The table below lists lattice parameter b and mean nearest-neighbour distance for 11 crystals of space group Pm that contain selenium, all calculated with PBE+D3(BJ) in VASP.

<table>
<tr><th>crystal</th><th>b (Å)</th><th>mean nearest-neighbour distance (Å)</th></tr>
<tr><td>Bi4Sb4Te11Se</td><td>4.3070</td><td>3.03</td></tr>
<tr><td>Sb8Te3Se9</td><td>4.0515</td><td>2.73</td></tr>
<tr><td>WMo3Te7Se</td><td>3.4483</td><td>2.71</td></tr>
<tr><td>HfTaTe2Se2</td><td>3.6505</td><td>2.68</td></tr>
<tr><td>W2Mo2Te5Se3</td><td>3.3750</td><td>2.66</td></tr>
<tr><td>TaW3Te5Se3</td><td>3.4003</td><td>2.64</td></tr>
<tr><td>MoTeSe</td><td>3.3632</td><td>2.62</td></tr>
<tr><td>Ti4Te3SeS4</td><td>3.3488</td><td>2.50</td></tr>
<tr><td>TaNbSeS3</td><td>3.3283</td><td>2.48</td></tr>
<tr><td>Re4Te3SeS4</td><td>3.1149</td><td>2.47</td></tr>
<tr><td>HfPt3Se5S3</td><td>3.6710</td><td>2.47</td></tr>
</table>

Crystals with a larger mean nearest-neighbour distance tend to have a larger lattice parameter b as well. Compared with HfPt3Se5S3, W2Mo2Te5Se3 has a larger mean nearest-neighbour distance, 2.66 Å against 2.47 Å. Even so, its lattice parameter b of 3.3750 Å is smaller than that of HfPt3Se5S3, 3.6710 Å.